## Table of defect formation energy, maximum shift of a host atom and maximum atomic spin moment for selenium vacancies

We calculated defect formation energy, maximum shift of a host atom and maximum atomic spin moment for 7 selenium vacancies. The method was PBEsol. The program was the unnamed code. The results are listed below.

```
crystal     crystal structure                                                defect  defect formation energy (eV)  max. shift of a host atom (Å)  max. spin moment of an atom (μB)
FeCu2Se2S                P3m1            Se vacancy (site 2 of 4), cell of 35 atoms                           1.2                          1.044                               2.6
MnBi2Se4                 C2/m            Se vacancy (site 3 of 4), cell of 27 atoms                           1.9                          0.453                               4.1
Cr4InAgSe8              F-43m  Se vacancy (next to 3 Cr and 1 In), cell of 27 atoms                           2.2                          0.809                               2.8
MnCdSeS                   R3m                          Se vacancy, cell of 31 atoms                           2.3                          0.524                               4.1
Nb3ReSe8                    –     Se vacancy (site 3 of 4), sheet, cell of 35 atoms                           2.5                          0.369                               0.0
Nb4VSe8              P6_3/mmc            Se vacancy (3-fold site), cell of 25 atoms                           3.4                          0.071                               1.6
CaSeO4                 I4_1/a                          Se vacancy, cell of 23 atoms                           6.3                          1.247                               0.3
```

No clear trend links defect formation energy and maximum shift of a host atom in these data.